How crystals that contain tantalum compare in formation energy and volume per atom

Using Quantum ESPRESSO and PBEsol, we calculated the formation energy and volume per atom for 10 crystals that contain tantalum, and the table shows the results.

| crystal | structure | formation energy (eV/atom) | volume per atom (Å³) |
|---|---|---|---|
| CaTa2Bi2O9 | I4/mmm | −2.421 | 13.1 |
| TaSbO5 | I4mm | −1.897 | 18.5 |
| Ta3CrC2 | P6_3/mmc | −0.334 | 12.5 |
| TaWC2 | C2/m | −0.240 | 10.6 |
| NaTa2O6 | Fd-3m | −2.418 | 15.8 |
| TaNbO5 | Pmm2 | −2.805 | 13.8 |
| ZrTi2TaSi4 | Pmmm | −0.527 | 15.3 |
| TaNbAg2O6 | R-3 | −1.963 | 11.9 |
| TaW2N3 | P-62m | −0.657 | 10.2 |
| TaNb5 | F-43m | 0.149 | 18.1 |

In this table, volume per atom and formation energy show no clear connection. Of all the crystals here, TaSbO5 has the largest volume per atom (18.5 Å³) and TaW2N3 the smallest (10.2 Å³).